## Calculated work function and density of states near the Fermi level of films that contain silicon

The work function and density of states near the Fermi level in this table belong to 10 films that contain silicon and result from calculations with r2SCAN in the unnamed plane-wave code.

| crystal | crystal structure | film | work function (eV) | DOS within 0.2 eV of the Fermi level (states/eV per atom) |
|---|---|---|---|---|
| Ti5Cu2Si3(010) | – | 9 Å, Cu at the surface | 4.1 | 0.86 |
| Hf3PdSi4(100) | – | 14 Å, Pd at the surface | 4.8 | 0.38 |
| Sc2Pt3Si2(010) | Pbam | 13.0 Å | 3.6 | 0.38 |
| CaCo2Si2(100) | I4/mmm | 7.7 Å | 4.1 | 0.58 |
| Co2NiSi6(11-20) | P-3m1 | 7.5 Å | 5.1 | 0.49 |
| NbSi2(11-20) | P6_422 | 8.7 Å | 4.2 | 0.32 |
| LuRu2Si2(100) | I4/mmm | 6.2 Å | 4.5 | 0.62 |
| Ta10Si3Pb2(101) | – | 10 Å, Pb at the surface | 4.0 | 0.64 |
| Ti2Ta3NbSi6(100) | – | 10 Å, Nb at the surface | 4.1 | 0.57 |
| WMo3Si2Ge2(100) | – | 10 Å, W at the surface | 4.4 | 0.65 |

The work function and the density of states near the Fermi level show no clear relation in this table.